For 7 crystals of space group Pm I calculated the band gap and formation energy with PBE, using ABINIT, and collected the results below. Mean atomic mass is listed for reference. It follows from the formula.

```
crystal     mean atomic mass (u)  band gap (eV)  formation energy (eV/atom)
Ta3AgW4                   173.26          0.000                        0.15
Ga10SbAsP8                 57.09          0.270                       -0.36
Al4Ga4P3N5                 34.36          0.000                       -0.53
Zr2TiNbSi4                 54.45          0.000                       -0.79
Y4Sc2InBN8                 42.70          0.797                       -1.28
Sc3GaN4                    32.58          1.196                       -1.39
Al3BiO6                    38.59          0.261                       -2.24
```

- Formation energy and mean atomic mass tend to move together here. The crystals with a higher formation energy mostly show a higher mean atomic mass.
- This does not hold for Al4Ga4P3N5 and Y4Sc2InBN8, though: the formation energy of Al4Ga4P3N5 is higher (-0.53 eV/atom compared with -1.28 eV/atom), yet its mean atomic mass is lower than that of Y4Sc2InBN8 (34.36 u compared with 42.70 u).
- Ta3AgW4 has the highest formation energy in the table at 0.15 eV/atom, and Al3BiO6 the lowest at -2.24 eV/atom.